**Calculated formation energy, density of states near the Fermi level and mean nearest-neighbour distance for crystals that contain silicon**

For 8 crystals that contain silicon, the formation energy, density of states near the Fermi level and mean nearest-neighbour distance were obtained from PBEsol calculations carried out in GPAW, and the results are compiled below. Mean atomic masses were obtained from the formulae rather than from the calculations.

```
crystal           formation energy (eV/atom)  DOS within 0.2 eV of the Fermi level (states/eV per atom)  mean nearest-neighbour distance (Å)  mean atomic mass (u)
Co3PtSiS2 (R-3m)                       −0.14                                                        0.8                                2.263                 66.30
Ni2Si (P6_3/mmc)                       −0.57                                                        0.6                                2.312                 48.49
RuSi (NiAs type)                       −0.41                                                        0.5                                2.415                 64.58
ScVSi2 (Pmc2_1)                        −0.61                                                        0.3                                2.476                 38.02
NiRuSi4 (R-3m)                         −0.40                                                        0.3                                2.355                 45.35
TaWSi3Ge (Cm)                          −0.39                                                        0.2                                2.636                 86.95
ZrSi2 (Cmcm)                           −0.76                                                        0.2                                2.567                 49.13
SiGe2Sn3 (Cm)                           0.07                                                        0.1                                2.531                 88.25
```

As a general tendency, crystals whose mean nearest-neighbour distance is larger have a lower density of states near the Fermi level. This tendency is not followed by TaWSi3Ge and SiGe2Sn3. Although the mean nearest-neighbour distance of TaWSi3Ge is larger (2.636 Å against 2.531 Å), its density of states near the Fermi level of 0.2 states/eV per atom is higher than the 0.1 states/eV per atom of SiGe2Sn3. The largest mean nearest-neighbour distance is found for TaWSi3Ge (2.636 Å), the smallest for Co3PtSiS2 (2.263 Å).